**Table of defect formation energy and maximum gap near the Fermi level: point defects in crystals that contain oxygen**

For 13 point defects in crystals that contain oxygen, VASP calculations at the PBEsol level give the defect formation energy and maximum gap near the Fermi level shown below.

| crystal | crystal structure | defect | defect formation energy (eV) | max. gap near the Fermi level (eV) |
|---|---|---|---|---|
| ZrHfO4 | P-4m2 | Zr vacancy, +1% biaxial strain in the (001) plane, cell of 23 atoms | 16.5 | 3.27 |
| MgZn2CdO4 | Cm | Zn vacancy (site 1 of 2), cell of 31 atoms | 5.9 | 0.86 |
| Bi2SeO2 | I4/mmm | Bi interstitial, cell of 26 atoms | 5.7 | 0.29 |
| SiO2 | P1 | O vacancy (site 3 of 8), cell of 23 atoms | 5.6 | 5.05 |
| TiO2 | P4_2/mnm | Ti vacancy, −1% biaxial strain in the (001) plane, cell of 47 atoms | 5.5 | 1.66 |
| KClO3 | P2_1/m | K vacancy, cell of 39 atoms | 5.5 | 5.42 |
| Mg2ZnO3 | P-3m1 | O vacancy (next to 3 Mg and 3 Zn), cell of 23 atoms | 5.3 | 1.93 |
| HfZn2GeO6 | R3 | Zn vacancy (site 2 of 2), cell of 39 atoms | 5.1 | 3.23 |
| Al2SnPbO6 | R3 | Sn vacancy, cell of 39 atoms | 4.9 | 0.72 |
| HfSiSn2O8 | Cmm2 | O vacancy (site 4 of 4), cell of 23 atoms | 4.3 | 1.58 |
| LiO | P6_3/mmc | Li vacancy (site 2 of 2), cell of 31 atoms | 3.3 | 2.08 |
| Al2Ga2GeO8 | C2/m | Ga-on-Al antisite, cell of 26 atoms | 3.0 | 2.93 |
| In2Ag3BiO6 | C2/m | Ag vacancy (site 2 of 2), cell of 35 atoms | 1.0 | 1.80 |

The largest maximum gap near the Fermi level belongs to the K vacancy in KClO3 (5.42 eV), the smallest to the Bi interstitial in Bi2SeO2 (0.29 eV). Here defect formation energy says little about maximum gap near the Fermi level.

Defect energies are for neutral defects, with atoms exchanged with the pure elements.